The table below lists the density, minimum direct gap, mean nearest-neighbour distance and effective electron mass of 6 crystals of three elements. All values were calculated with LDA+U using VASP 6.6.1.

| crystal | structure | density (g/cm³) | minimum direct gap (eV) | mean nearest-neighbour distance (Å) | electron mass (mₑ) |
|---|---|---|---|---|---|
| WSnO5 | I4mm | 4.920 | 2.2 | 1.8528 | 1.27 |
| HfWO5 | I4mm | 5.554 | 1.4 | 1.8596 | 0.42 |
| WTeO6 | P4mm | 6.291 | 1.4 | 1.8646 | 0.30 |
| MgGeO2 | R-3m | 4.907 | 1.5 | 2.1663 | 0.51 |
| Sc2Ti2S7 | C2/m | 2.719 | 0.8 | 2.3396 | 0.90 |
| Sc2Ti2Se7 | C2/m | 4.292 | 0.4 | 2.4652 | 0.70 |

Among the crystals listed, WSnO5 has the largest effective electron mass, at 1.27 mₑ, whereas the smallest effective electron mass, 0.30 mₑ, belongs to WTeO6. The density tends to be lower where the effective electron mass is larger. An exception is provided by WSnO5 and Sc2Ti2Se7. The effective electron mass is larger for WSnO5, at 1.27 mₑ compared with 0.70 mₑ, yet the density of WSnO5 is higher, at 4.920 g/cm³ compared with 4.292 g/cm³.